Crystals that contain sulfur compared by maximum zone-centre phonon frequency without LO shift, minimum optical phonon frequency and density

Below are the maximum zone-centre phonon frequency without LO shift, minimum optical phonon frequency and density of 14 crystals that contain sulfur. The values are results of PET-MAD-S 1.6+D3(BJ) calculations carried out with UPET 0.3.1.

```
crystal,"max. phonon at Γ, no LO shift (cm⁻¹)",min. optical phonon at Γ (cm⁻¹),density (g/cm³)
InAsS4 (I-4),415.2,81,3.5
ZnAlBiS4 (I-4),429.1,63,4.2
Mg6Te4SeS (C222),329.0,52,3.6
Bi2S3 (R-3m),273.5,42,6.6
In4Te2SeS (Cm),259.1,36,5.5
TiSnS4 (P-3m1),384.8,33,3.9
Be3HgSe2S2 (Pmm2),609.4,28,5.2
Al2SeS (P6_3mc),453.9,23,2.9
GaInSeS (P-6m2),327.3,22,4.9
InS (P-6m2),303.6,22,4.7
Mo4TeSe4S3 (Cm),419.6,21,6.3
LaBiS2O (P4/nmm),497.6,21,6.3
Cd4Hg2TeS5 (P3m1),297.4,15,5.9
K5LiS3 (P-62m),428.4,-81,1.8
```

The minimum optical phonon frequency is highest for InAsS4 (81 cm⁻¹) and lowest for K5LiS3 (−81 cm⁻¹). A clear trend of the density with the minimum optical phonon frequency is not found for these crystals.

The table reports imaginary phonon frequencies as negative values. Any such value means that the structure is unstable in its present form. Whether all of these crystals can actually be made is not shown by such calculations. Several exist only on paper.